The 10 films that contain nitrogen considered here were each calculated with r2SCAN, using VASP 6.6.1, and their surface energy and band gap are collected in the table.

<table>
<tr><th>crystal</th><th>crystal structure</th><th>film</th><th>surface energy (J/m²)</th><th>band gap (eV)</th></tr>
<tr><td>KSeCN(010)</td><td>Pbcm</td><td>10.0 Å</td><td>0.2</td><td>4.25</td></tr>
<tr><td>Zr3HfN4(100)</td><td>Imm2</td><td>7.9 Å</td><td>2.6</td><td>0.00</td></tr>
<tr><td>ZrN(001)</td><td>rock salt</td><td>9.1 Å</td><td>1.6</td><td>0.00</td></tr>
<tr><td>Al2InPN2(11-20)</td><td>P3m1</td><td>5.2 Å</td><td>1.1</td><td>0.81</td></tr>
<tr><td>Ta3CN2(010)</td><td>Amm2</td><td>4.5 Å</td><td>3.7</td><td>0.00</td></tr>
<tr><td>ScAl3N4(11-20)</td><td>P3m1</td><td>8.0 Å</td><td>1.9</td><td>2.95</td></tr>
<tr><td>CaPdBN(100)</td><td>P4/nmm</td><td>16.8 Å</td><td>1.3</td><td>0.00</td></tr>
<tr><td>CaCN2(11-20)</td><td>R-3m</td><td>5.6 Å</td><td>0.8</td><td>2.92</td></tr>
<tr><td>Ta5NbN6(10-10)</td><td>P-62m</td><td>4.5 Å</td><td>3.5</td><td>0.00</td></tr>
<tr><td>GaInN2(11-20)</td><td>R-3m</td><td>4.7 Å</td><td>1.9</td><td>0.00</td></tr>
</table>

- The data suggest an inverse tendency: where the band gap is larger, the surface energy is usually lower.
- An exception is ScAl3N4(11-20). Its band gap (2.95 eV) is larger than that of CaPdBN(100) (0.00 eV), yet its surface energy, 1.9 J/m², is higher than the 1.3 J/m² of CaPdBN(100).
- The surface energy ranges from 0.2 J/m² for KSeCN(010) to 3.7 J/m² for Ta3CN2(010).